For 12 crystals of three elements, this entry gives volumes per atom as obtained from PBE+U calculations in VASP. Only the formula is needed for the mean atomic mass, which is therefore not a result of the calculations.

| crystal | mean atomic mass (u) | volume per atom (Å³) |
|---|---|---|
| VGe2O4 (P4_2/mbc) | 37 | 14.04 |
| GdCuS2 (P2_1/c) | 71 | 19.23 |
| Eu4HfAl15 (R-3m) | 60 | 20.11 |
| Al4NiO7 (Cmcm) | 23 | 11.51 |
| V5Bi3O14 (Cm) | 50 | 15.93 |
| BaCrO3 (P-3m1) | 47 | 13.06 |
| LaEuB12 (P4/mmm) | 30 | 10.33 |
| Eu3Cd8Pd4 (Fm-3m) | 119 | 22.77 |
| Eu2Zn5Al (Cmcm) | 82 | 21.79 |
| CrSn9O20 (C2/m) | 48 | 12.35 |
| ZrHf3O8 (Pm-3m) | 63 | 10.95 |
| FeReF7 (P2_1/m) | 42 | 13.35 |

Between LaEuB12, at 10.33 Å³, and Eu3Cd8Pd4, at 22.77 Å³, lie all other volumes per atom of the table. In most cases, a crystal whose volume per atom is larger also has a higher mean atomic mass.

Compared with ZrHf3O8, VGe2O4 has a larger volume per atom, 14.04 Å³ against 10.95 Å³. Even so, its mean atomic mass of 37 u is lower than that of ZrHf3O8, 63 u. Split by whether they contain oxygen, the crystals give mean volumes per atom of 12.97 Å³ for the 6 that do and 17.93 Å³ for the others.